### Calculated volume per atom, Poisson's ratio and minimum optical phonon frequency for crystals that contain nickel

Calculations with MACE-MPA-0 in MACE were carried out for 17 crystals that contain nickel. The table lists the resulting volume per atom, Poisson's ratio and minimum optical phonon frequency.

| crystal | structure | volume per atom (Å³) | Poisson's ratio | min. optical phonon at Γ (cm⁻¹) |
|---|---|---|---|---|
| InNi2Sn | Heusler | 15.8 | 0.4320 | 54.8 |
| Ni4WMo3 | P-6m2 | 13.3 | 0.4249 | 41.2 |
| NiWSi2 | P4/mmm | 12.8 | 0.3888 | 59.3 |
| Al6CoNi | P-6m2 | 14.0 | 0.3735 | 103.1 |
| NiCu2Sn | Pm | 13.8 | 0.3438 | 86.6 |
| Co4NiSi10 | Immm | 13.0 | 0.3362 | 93.6 |
| CoNiSiGe | P2_1 | 11.7 | 0.3269 | 129.3 |
| NiCu3Ir2 | P-3m1 | 12.9 | 0.3216 | 52.8 |
| CoNi3B2 | Fmm2 | 8.8 | 0.3143 | 125.3 |
| TiNi4SiO8 | F-43m | 10.1 | 0.3108 | 139.2 |
| Fe2Co2NiPt | Amm2 | 12.2 | 0.3085 | 121.9 |
| CoNi2Pd | C2/m | 12.2 | 0.2981 | 122.4 |
| NiPtRu2 | C2/m | 13.7 | 0.2962 | 90.8 |
| NiRu3 | Pmm2 | 13.2 | 0.2892 | 110.4 |
| MnFe2Ni9 | P-3m1 | 11.2 | 0.2889 | 127.2 |
| ScNiAs | half-Heusler | 16.4 | 0.2837 | 205.5 |
| Al2CoNi | P2_1 | 12.1 | 0.2751 | 139.2 |

The highest minimum optical phonon frequency in the table belonged to ScNiAs, at 205.5 cm⁻¹, and the lowest to Ni4WMo3, at 41.2 cm⁻¹. As a rule, where the minimum optical phonon frequency was higher, the Poisson's ratio was lower. CoNiSiGe and NiPtRu2 went against this trend. CoNiSiGe had the higher minimum optical phonon frequency of the two (129.3 cm⁻¹ against 90.8 cm⁻¹), yet its Poisson's ratio was higher: 0.3269 against 0.2962. Comparing Al6CoNi with NiCu3Ir2 gave one more exception. For Al6CoNi, the minimum optical phonon frequency was higher (103.1 cm⁻¹ as opposed to 52.8 cm⁻¹), whereas the Poisson's ratio was higher (0.3735 as opposed to 0.3216).